In a series of GPAW 26.7.0 calculations with PBEsol, the mean nearest-neighbour distances were determined for 9 crystals that contain titanium, and the table summarizes the outcome. The mean atomic mass is included for comparison. It follows from the formula and is not an outcome of the calculations.

```
crystal      structure  mean nearest-neighbour distance (Å)  mean atomic mass (u)
KTi2PC            P4mm                               2.3077                    36
Cs2TiF6          P-3m1                               2.1564                    48
TiNb2PdSi4          Pm                               2.5250                    57
Ti2Nb3Si3     P6_3/mcm                               2.5842                    57
TiZn2         P6_3/mmc                               2.5855                    60
Ti2NiMo3          P3m1                               2.6591                    74
Ti4PdPt3Si4      P-43m                               2.5222                    83
Hf3Ti3Al2Ni       Amm2                               2.6582                    88
LuTiGe          P4/nmm                               2.7750                    98
```

On the whole, the mean nearest-neighbour distance is larger where the mean atomic mass is higher, even if not every pair of crystals follows this pattern. An exception to the trend appears when Ti4PdPt3Si4 is compared with Ti2Nb3Si3. The mean atomic mass of Ti4PdPt3Si4, 83 u, is higher than that of Ti2Nb3Si3, 57 u, and still its mean nearest-neighbour distance is smaller, 2.5222 Å against 2.5842 Å. The mean nearest-neighbour distance spans a range from 2.1564 Å for Cs2TiF6 up to 2.7750 Å for LuTiGe.